For 7 crystals of space group R-3 that contain oxygen, the table gives mean nearest-neighbour distance and formation energy. Everything in it was computed with SevenNet-0 in SevenNet.

```
crystal	mean nearest-neighbour distance (Å)	formation energy (eV/atom)
LaYAl2O6	2.01	-3.3249
Y2AlGaO6	1.99	-2.9961
ZrZnO3	2.06	-2.4956
CaSnB2O6	1.56	-2.4598
Nb3RuO8	2.05	-2.0529
SiSn3O8	1.92	-1.7331
Ir3RuO8	2.01	-0.7801
```

Ir3RuO8 has the highest formation energy in the table (−0.7801 eV/atom), and LaYAl2O6 has the lowest formation energy (−3.3249 eV/atom). I don't see any clear relation between the mean nearest-neighbour distance and the formation energy in this table. Y2AlGaO6 and Ir3RuO8 are practically tied on mean nearest-neighbour distance (1.99 Å vs. 2.01 Å), while the formation energy differs clearly (−2.9961 eV/atom vs. −0.7801 eV/atom).